Minimum direct gap, electronic permittivity and static permittivity for a set of crystals of space group Pmm2

For 12 crystals of space group Pmm2, we calculated the minimum direct gap, electronic permittivity and static permittivity with PBEsol, using VASP. The results are collected in the table.

```json
[
  {"crystal": "CaMgAsI", "minimum direct gap (eV)": 1.314, "electronic relative permittivity": 5.50, "static relative permittivity": 10.0},
  {"crystal": "MgZn5Te6", "minimum direct gap (eV)": 1.336, "electronic relative permittivity": 8.49, "static relative permittivity": 11.0},
  {"crystal": "ScInN2", "minimum direct gap (eV)": 1.381, "electronic relative permittivity": 9.59, "static relative permittivity": 45.5},
  {"crystal": "MgZn5Se6", "minimum direct gap (eV)": 1.389, "electronic relative permittivity": 6.91, "static relative permittivity": 9.7},
  {"crystal": "ZrHfTeO3", "minimum direct gap (eV)": 1.412, "electronic relative permittivity": 10.39, "static relative permittivity": 32.4},
  {"crystal": "RbYSO", "minimum direct gap (eV)": 1.413, "electronic relative permittivity": 3.60, "static relative permittivity": 7.0},
  {"crystal": "Al5GaP6", "minimum direct gap (eV)": 1.433, "electronic relative permittivity": 8.69, "static relative permittivity": 10.9},
  {"crystal": "Al2GaInP4", "minimum direct gap (eV)": 1.516, "electronic relative permittivity": 9.58, "static relative permittivity": 11.9},
  {"crystal": "MgZn5S6", "minimum direct gap (eV)": 2.214, "electronic relative permittivity": 5.70, "static relative permittivity": 8.6},
  {"crystal": "Mg3ZnSeS3", "minimum direct gap (eV)": 2.526, "electronic relative permittivity": 4.74, "static relative permittivity": 7.5},
  {"crystal": "Cs2TaNbO6", "minimum direct gap (eV)": 2.686, "electronic relative permittivity": 4.14, "static relative permittivity": 21.4},
  {"crystal": "Mg3ZnO4", "minimum direct gap (eV)": 2.792, "electronic relative permittivity": 3.40, "static relative permittivity": 8.8}
]
```

With 45.5, the static permittivity of ScInN2 is the highest in this table. The static permittivity of RbYSO, 7.0, is the lowest. If you compare the static permittivity and the electronic permittivity column, you will see that a higher static permittivity mostly goes with a higher electronic permittivity.

One exception is Cs2TaNbO6, whose static permittivity of 21.4 is higher than the 9.7 of MgZn5Se6, whilst its electronic permittivity, 4.14, is lower than 6.91. Mg3ZnO4 is another exception. Its static permittivity of 8.8 is higher than the value of 7.5 for Mg3ZnSeS3, yet its electronic permittivity, 3.40, is lower than that of Mg3ZnSeS3 (4.74).